For 8 crystals of space group I-4m2, the table gives the mean nearest-neighbour distances obtained from MACE-MPA-0 calculations in MACE. From the formula alone follows the mean atomic mass, which is therefore not a calculated quantity.

```
crystal    mean atomic mass (u)  mean nearest-neighbour distance (Å)
Ga3BiAs2                  94.67                               2.5509
ZnCd2Se2S                 80.03                               2.5450
CdNiPCl                   59.38                               2.4813
WMoN                      97.93                               2.1139
TiVO4                     27.13                               1.9461
TiAg2PbO4                 66.85                               2.1506
NbMnN                     53.95                               2.0920
YTaO4                     55.64                               2.0314
```

Among these crystals, Ga3BiAs2 has the largest mean nearest-neighbour distance, at 2.5509 Å, while TiVO4 has the smallest, at 1.9461 Å. Crystals with a larger mean nearest-neighbour distance mostly have a higher mean atomic mass as well.

The tendency does not hold for ZnCd2Se2S and WMoN. Of the two, ZnCd2Se2S has the larger mean nearest-neighbour distance (2.5450 Å against 2.1139 Å), while its mean atomic mass is lower: 80.03 u against 97.93 u. Although the mean nearest-neighbour distance of WMoN (2.1139 Å) is close to that of NbMnN (2.0920 Å), the mean atomic masses are clearly apart, 97.93 u and 53.95 u.